Below are 9 point defects in crystals that contain oxygen with their change in volume per atom, maximum atomic spin moment and maximum gap near the Fermi level, as calculated using the unnamed plane-wave code with HSE06.

```
crystal  crystal structure                      defect  change in volume (%)  max. spin moment of an atom (μB)  max. gap near the Fermi level (eV)
SiO2                  C2/c                    2.78% Br                   5.8                              0.14                               3.361
YTaO4                 P2/c  Sr-doped, cell of 24 atoms                   4.5                              0.23                               5.108
SrAl4O7               C2/c   P-doped, cell of 24 atoms                   3.7                              0.40                               1.850
SrZrO3                Pnma                     4.17% P                   3.4                              0.49                               1.665
Zr3TiO8              P-43m  Bi-doped, cell of 48 atoms                   1.9                              0.17                               2.022
ZrO2                Pca2_1  Sb-doped, cell of 48 atoms                   0.7                              0.20                               2.411
Ba2SnO4             I4/mmm  Nb-doped, cell of 35 atoms                   0.1                              0.54                               3.378
LiNbO3                 R-3  Ru-doped, cell of 40 atoms                  -0.8                              1.72                               3.134
In2O3                 R-3c  Fe-doped, cell of 40 atoms                  -1.3                              4.17                               2.647
```

Change in volume per atom ranges from -1.3 % for Fe-doped In2O3 up to 5.8 % for SiO2 with 2.78% Br. Crystals with a larger maximum atomic spin moment mostly have a smaller change in volume per atom, though not in every case. Against the tendency, Sr-doped YTaO4 shows a larger maximum atomic spin moment than Bi-doped Zr3TiO8 (0.23 μB vs. 0.17 μB), while its change in volume per atom is larger (4.5 % vs. 1.9 %).